Below, the change in volume per atom and distance to the site's neighbours are listed for 16 point defects in crystals that contain sulfur. These values were obtained from calculations with PBE+D3(BJ) in GPAW.

```
crystal,crystal structure,defect,change in volume (%),mean distance to neighbours (Å)
HfS2,CdI2 type,"16.7% N, +3% biaxial strain in the (0001) plane",-5.736,2.063
MoSeS,P-3m1,"25% N, −3% biaxial strain in the (0001) plane",-3.853,2.039
ZrHf3SeS7,Cm,"Nb-doped, cell of 24 atoms",-2.028,2.501
TaMoSe2S2,P-6m2,"As-doped, cell of 24 atoms",-0.901,2.540
VMoS4,P-6m2,"As-doped, cell of 24 atoms",-0.640,2.543
Zr2SeS3,P3m1,16.7% As,-0.355,2.747
TaMoS4,P-6m2,"Nb-doped, −1.2% biaxial strain in the (0001) plane, cell of 24 atoms",-0.204,2.436
NbWS4,P-6m2,"Mo-doped, cell of 24 atoms",-0.044,2.421
Hf5Se8S2,P3m1,12.5% Sb,0.181,3.016
Al4TeSeS2,P3m1,"Cl-doped, cell of 32 atoms",0.526,2.627
NbMoSeS3,P3m1,"Bi-doped, cell of 24 atoms",1.081,3.041
W3MoSe6S2,P3m1,"I-doped, cell of 36 atoms",2.059,2.782
Sn2TeSeS2,P3m1,"12.5% Ga, +1% biaxial strain in the (0001) plane",2.364,2.832
PtSeS,P2/m,25% Sb,2.544,2.654
Ga4Te2SeS,P3m1,25% Hg,3.227,2.540
NbMoS4,P-6m2,25% Bi,7.946,2.996
```

The change in volume per atom is largest for NbMoS4 with 25% Bi (7.946 %) and smallest for HfS2 with 16.7% N (−5.736 %). Where the change in volume per atom is larger, the distance to the site's neighbours is mostly larger too. Against this tendency, Ga4Te2SeS with 25% Hg has a larger change in volume per atom than Hf5Se8S2 with 12.5% Sb (3.227 % against 0.181 %) and still a smaller distance to the site's neighbours (2.540 Å against 3.016 Å). The mean change in volume per atom is −2.528 % among the 3 crystals that contain hafnium and 1.058 % among the others.